### Crystals that contain copper: computed maximum atomic spin moments

The table lists maximum atomic spin moments for 12 crystals that contain copper, calculated at the r2SCAN level with VASP 6.6.1. Before these calculations, all structures had been relaxed with PBE. The formula alone fixes the mean atomic mass, so this column is not a computed result.

| crystal | structure | max. spin moment of an atom (μB) | mean atomic mass (u) |
|---|---|---|---|
| NiCu5 | P-6m2 | 0.308 | 63 |
| ZnCuO2 | P-4m2 | 0.605 | 40 |
| CuO2 | Fd-3m | 0.346 | 32 |
| Li2CuW2O8 | P-1 | 0.668 | 44 |
| Nb2CoCu | P4/mmm | 1.468 | 77 |
| Al7Co2Cu3Ru2 | P4mm | 0.719 | 50 |
| Al2CuO4 | spinel | 0.661 | 26 |
| CeCuBi | half-Heusler | 1.056 | 138 |
| Co7Cu | P4/mmm | 1.891 | 60 |
| Co2Cu | I4/mmm | 1.822 | 60 |
| KCuBi2O6 | R32 | 0.247 | 62 |
| MgCu2O4 | spinel | 0.946 | 31 |

In this set, mean atomic masses and maximum atomic spin moments vary without any clear connection. Averaged over the 4 crystals that contain cobalt, the maximum atomic spin moment is 1.475 μB, compared with 0.605 μB for the rest. The maximum atomic spin moment of Co7Cu, 1.891 μB, is the largest maximum atomic spin moment listed, while that of KCuBi2O6, 0.247 μB, is the smallest maximum atomic spin moment.